Computed band gap and ionisation energy for films that contain sulfur

In this section I turn to 11 films that contain sulfur. Their band gap and ionisation energy, as listed below, come from calculations with rev-vdW-DF2 that I carried out in CP2K 2026.2. The atomic positions and cell shapes are those obtained by an earlier relaxation with PBE.

```
crystal          crystal structure                    film  band gap (eV)  ionisation energy (eV)
ReMoTe2S2(110)                Imm2                  10.2 Å          0.196                    4.73
Cd3TeS2(11-20)               P-3m1                   8.0 Å          0.292                    5.16
TaAgS3(110)                   Cmcm                   6.6 Å          0.408                    5.54
TlBiSeS(100)                  C2/m                  22.6 Å          0.629                    4.35
Ge3TeSeS(010)                   Cm                  10.0 Å          0.737                    5.17
ScInS3(10-10)             P6_3/mmc                  14.4 Å          0.821                    5.77
AgGaS2(110)                  I-42d                   8.2 Å          1.525                    6.15
ZnHgS2(11-20)                 P3m1                   6.0 Å          1.692                    6.15
Na3AsS4(001)               P-42_1c                  10.8 Å          1.713                    6.10
Zn3Cd2S5(11-20)                R3m                   7.9 Å          1.954                    6.28
ZrHfSO3(010)                     –  10 Å, S at the surface          2.350                    7.24
```

No crystal in the table exceeds ZrHfSO3(010) in band gap (2.350 eV), and none falls below ReMoTe2S2(110) (0.196 eV). Looking down the table, I see that the crystals with a higher ionisation energy mostly show a larger band gap too. Consider Cd3TeS2(11-20) and TlBiSeS(100). The ionisation energy is 5.16 eV for Cd3TeS2(11-20) and 4.35 eV for TlBiSeS(100), so Cd3TeS2(11-20) has the higher ionisation energy. Its band gap, however, is smaller: 0.292 eV, as against 0.629 eV.